Table of defect formation energy and density of states near the Fermi level for silver vacancies

The defect formation energy and density of states near the Fermi level below were calculated for 11 silver vacancies with r2SCAN, using VASP.

| crystal | crystal structure | defect | defect formation energy (eV) | DOS within 0.4 eV of the Fermi level (states/eV per atom) |
|---|---|---|---|---|
| YAg | CsCl type | Ag vacancy, cell of 31 atoms | 0.7 | 0.734 |
| CaAg | CsCl type | Ag vacancy, cell of 31 atoms | 0.2 | 0.636 |
| TiAl2Ag | P4/mmm | Ag vacancy, cell of 31 atoms | 0.6 | 0.473 |
| In4CuAg | I422 | Ag vacancy, cell of 23 atoms | 0.3 | 0.384 |
| Ag2Te | P2_1/c | Ag vacancy (8-fold site), cell of 23 atoms | 0.3 | 0.297 |
| InAg3 | P-3m1 | Ag vacancy (next to 12 Ag), cell of 35 atoms | 1.0 | 0.277 |
| AgAu7 | Fm-3m | Ag vacancy, cell of 31 atoms | 0.6 | 0.267 |
| RbAgF3 | cubic perovskite | Ag vacancy, cell of 34 atoms | 2.2 | 0.241 |
| CsAgF3 | I4/mcm | Ag vacancy, cell of 29 atoms | 2.1 | 0.227 |
| Ag2F | CdI2 type | Ag vacancy, cell of 26 atoms | -0.6 | 0.105 |
| Ag5Pb2O6 | P-31m | Ag vacancy (6-fold site), cell of 25 atoms | 0.5 | 0.068 |

There is no clear link between defect formation energy and density of states near the Fermi level here. The density of states near the Fermi level averages 0.191 states/eV per atom among the 3 crystals that contain fluorine and 0.392 states/eV per atom among the rest. The density of states near the Fermi level ranges from 0.068 states/eV per atom for the Ag vacancy in Ag5Pb2O6 to 0.734 states/eV per atom for the Ag vacancy in YAg. Each defect is neutral, and its energy counts atoms as exchanged with the pure elements.